## Crystals of four elements and their effective hole mass, effective electron mass and band gap

Below are 6 crystals of four elements. The columns give their effective hole mass, effective electron mass and band gap. These values come from LAK calculations in VASP. A separate relaxation with PBEsol gave the crystal structures. The mean atomic mass is not a calculated result. It follows from the formula.

| crystal | structure | hole mass (mₑ) | electron mass (mₑ) | band gap (eV) | mean atomic mass (u) |
|---|---|---|---|---|---|
| Cd4Te2SeS | Pmm2 | 0.3 | 0.126 | 1.21 | 102.0 |
| RbLaMg4As4 | P2/m | 0.4 | 0.479 | 1.48 | 62.1 |
| Si3GePb2C6 | P31m | 0.4 | 0.446 | 1.76 | 53.6 |
| Si3Ge2PbC6 | P31m | 0.5 | 0.452 | 2.34 | 42.4 |
| LiLu4AlS8 | F-43m | 0.7 | 0.436 | 2.03 | 70.7 |
| YAl4InN6 | P3m1 | 0.9 | 0.321 | 2.29 | 33.0 |

The band gap ranges from 1.21 eV to 2.34 eV. The low end is Cd4Te2SeS. The high end is Si3Ge2PbC6. The effective hole mass mostly grows with the band gap. A few crystals may break this pattern. Compare Si3Ge2PbC6 with LiLu4AlS8. The band gap is larger for Si3Ge2PbC6, at 2.34 eV against 2.03 eV. The effective hole mass of Si3Ge2PbC6, 0.5 mₑ, is nevertheless smaller than that of LiLu4AlS8, 0.7 mₑ.